Here are 20 crystals that contain silicon with their mean nearest-neighbour distance, formation energy and density, calculated with SCAN using VASP. Unlike the other columns, the mean atomic mass is simply worked out from the formula.

| crystal | structure | mean nearest-neighbour distance (Å) | formation energy (eV/atom) | density (g/cm³) | mean atomic mass (u) |
|---|---|---|---|---|---|
| Si3Bi4 | P-43m | 2.7191 | 0.38 | 7.110 | 131.45 |
| Si3Sb4 | P-43m | 2.6259 | 0.25 | 4.917 | 81.61 |
| Ta2WMoSi8 | Cmm2 | 2.6221 | -0.35 | 8.665 | 72.20 |
| Ca6AuSiN2 | Fm-3m | 2.5943 | -0.86 | 3.725 | 49.35 |
| Zr2HfNbSi4 | Pm | 2.5586 | -0.82 | 7.013 | 70.77 |
| Zr2HfMoSi4 | Pm | 2.5407 | -0.68 | 7.221 | 71.15 |
| SiGe10Pb | P1 | 2.4968 | 0.21 | 6.128 | 80.13 |
| Si5Sn3 | Cm | 2.4712 | 0.24 | 4.124 | 62.07 |
| SiGe5 | P2_1 | 2.4505 | 0.19 | 5.300 | 65.21 |
| La6Ag2SiGeS14 | P3 | 2.4465 | -1.83 | 4.786 | 66.61 |
| RuSi | P2_13 | 2.3798 | -0.68 | 8.401 | 64.58 |
| MgSiAs2 | P3m1 | 2.3735 | -0.21 | 3.523 | 50.56 |
| CoPtSi | half-Heusler | 2.3459 | -0.65 | 11.783 | 94.03 |
| CoNi3Si8 | R-3m | 2.2913 | -0.40 | 5.005 | 38.31 |
| Si3Sn2C | P3m1 | 2.2151 | 0.40 | 4.415 | 55.61 |
| Si5Sn2C | Cmm2 | 2.2119 | 0.38 | 3.988 | 48.73 |
| Si2GeC | I2_12_12_1 | 2.0618 | 0.24 | 3.811 | 35.20 |
| TiSiC2 | P3m1 | 1.9133 | -0.23 | 3.568 | 24.99 |
| Mg4TiSiO8 | F-43m | 1.8282 | -3.18 | 3.620 | 21.51 |
| SiGeO4 | Cmmm | 1.8023 | -2.39 | 5.345 | 27.45 |

On the whole, the mean atomic mass rises with the mean nearest-neighbour distance in this table. Compare Ca6AuSiN2 with CoPtSi. The mean nearest-neighbour distance of Ca6AuSiN2 is larger (2.5943 Å against 2.3459 Å), and still its mean atomic mass of 49.35 u is lower than that of CoPtSi, which is 94.03 u. Looking at mean nearest-neighbour distance, Si3Bi4 comes out highest at 2.7191 Å and SiGeO4 lowest at 1.8023 Å.